Computed formation energy and volume per atom of crystals that contain zirconium

Using MACE 0.3.16 with MACE-MPA-0, I obtained formation energy and volume per atom for 6 crystals that contain zirconium. These are listed in the table.

```json
[
  {"crystal": "Zr3TiO8 (Amm2)", "formation energy (eV/atom)": -3.35, "volume per atom (Å³)": 11.457},
  {"crystal": "ZrHf2Nb2N5 (Imm2)", "formation energy (eV/atom)": -1.49, "volume per atom (Å³)": 11.583},
  {"crystal": "ZrGe2Sn (P-4m2)", "formation energy (eV/atom)": 0.28, "volume per atom (Å³)": 29.724},
  {"crystal": "Zr2HfMoC4 (Cm)", "formation energy (eV/atom)": -0.24, "volume per atom (Å³)": 12.909},
  {"crystal": "Zr3TiO8 (Pm-3m)", "formation energy (eV/atom)": -3.29, "volume per atom (Å³)": 10.968},
  {"crystal": "Ba2ZrTe4 (I4/mmm)", "formation energy (eV/atom)": -1.36, "volume per atom (Å³)": 38.997}
]
```

- The largest value of formation energy in this set, 0.28 eV/atom, is that of ZrGe2Sn. The smallest, -3.35 eV/atom, is that of Zr3TiO8 (Amm2).
- The volume per atom and the formation energy tend to rise together: a larger volume per atom usually comes with a higher formation energy.
- This does not hold for Zr3TiO8 (Amm2) and Zr3TiO8 (Pm-3m). Although Zr3TiO8 (Amm2) has the larger volume per atom (11.457 Å³ against 10.968 Å³), its formation energy of -3.35 eV/atom is lower than that of Zr3TiO8 (Pm-3m), -3.29 eV/atom.
- With volumes per atom of 11.457 Å³ and 11.583 Å³, Zr3TiO8 (Amm2) and ZrHf2Nb2N5 are nearly alike in this respect, but not in formation energy, which is -3.35 eV/atom and -1.49 eV/atom.